Results for films that contain boron: surface energy, minimum direct gap and ionisation energy

The table lists the surface energy, minimum direct gap and ionisation energy of 19 films that contain boron, which we calculate with PBEsol in Quantum ESPRESSO.

| crystal | crystal structure | film | surface energy (J/m²) | minimum direct gap (eV) | ionisation energy (eV) |
|---|---|---|---|---|---|
| GaBN2(11-20) | R3m | 5.8 Å | 0.49 | 2.4 | 5.40 |
| CuBS2(110) | I-42d | 5.3 Å | 0.45 | 1.1 | 5.65 |
| GaInBP3(11-20) | P3m1 | 3.7 Å | 0.37 | 1.6 | 5.52 |
| Al2In2BAs5(010) | Cm | 4.0 Å | 0.52 | 1.6 | 5.42 |
| In2BAs3(100) | Imm2 | 9.8 Å | 0.41 | 0.8 | 4.84 |
| B2AsN(010) | C2/m | 6.6 Å | 0.63 | 0.4 | 5.09 |
| AlB3PN3(010) | Cm | 5.6 Å | 1.09 | 1.7 | 5.37 |
| TaBO4(110) | I4_1/amd | 8.8 Å | 1.72 | 3.4 | 8.02 |
| GaBSbAs(11-20) | R3m | 7.7 Å | 0.79 | 0.9 | 4.88 |
| NbBO4(110) | I4_1/amd | 4.4 Å | 1.46 | 2.6 | 7.84 |
| GaBP2(11-20) | R3m | 3.5 Å | 0.61 | 1.5 | 5.70 |
| AlB3N4(11-20) | P3m1 | 5.4 Å | 0.56 | 2.6 | 5.55 |
| NaBH4(001) | P4_2/nmc | 8.7 Å | 0.16 | 5.8 | 6.73 |
| GaCu2BSe4(100) | I-4 | 10.8 Å | 0.89 | 0.4 | 5.31 |
| Al2BSbAs2(100) | Imm2 | 3.9 Å | 0.68 | 1.6 | 5.41 |
| BAs(110) | zinc blende | 6.8 Å | 1.67 | 1.6 | 5.26 |
| B5Sb2AsP2(11-20) | R3m | 3.4 Å | 1.03 | 1.3 | 5.40 |
| AlBN2(010) | Pmc2_1 | 15.0 Å | 2.96 | 2.1 | 5.31 |
| BAsO4(100) | I-4 | 9.0 Å | 1.40 | 3.1 | 8.48 |

The minimum direct gap and the ionisation energy tend to move together: where the minimum direct gap is larger, the ionisation energy is usually higher too. AlBN2(010) departs from this tendency. Its minimum direct gap is larger than that of CuBS2(110) (2.1 eV against 1.1 eV), but its ionisation energy is lower (5.31 eV against 5.65 eV). The 3 crystals that contain oxygen have a mean minimum direct gap of 3.0 eV, and the others have one of 1.7 eV.